Electron affinity and band gap of films with (11-20) faces that contain bromine

We calculate the electron affinity and band gap of 8 films with (11-20) faces that contain bromine with HSE06 in VASP, and the following table reports the results. Before these calculations, we relax the crystal structures with PBEsol.

```
crystal           crystal structure    film  electron affinity (eV)  band gap (eV)
Li2BrCl(11-20)                 P3m1  16.0 Å                    1.57          6.483
Na3I2Br(11-20)                P-6m2   4.3 Å                    2.19          5.067
LiCuBrCl(11-20)                P3m1   9.7 Å                    2.53          3.886
CaCdAsBr(11-20)               P-6m2   4.8 Å                    2.58          2.744
Tl2BrCl(11-20)                 R-3m   6.8 Å                    3.12          2.637
Cd2AsBr(11-20)                 P3m1   8.9 Å                    3.97          1.555
KSn2AsBr2(11-20)              P-6m2   8.3 Å                    3.32          0.943
Sn2SbBr(11-20)                P-6m2   4.3 Å                    4.05          0.746
```

The band gap and the electron affinity largely run against each other: where the band gap is larger, the electron affinity is usually smaller. Cd2AsBr(11-20) and KSn2AsBr2(11-20) depart from the trend. With a band gap of 1.555 eV, Cd2AsBr(11-20) exceeds KSn2AsBr2(11-20) (0.943 eV), yet the electron affinity of Cd2AsBr(11-20), 3.97 eV, is larger than that of KSn2AsBr2(11-20), 3.32 eV.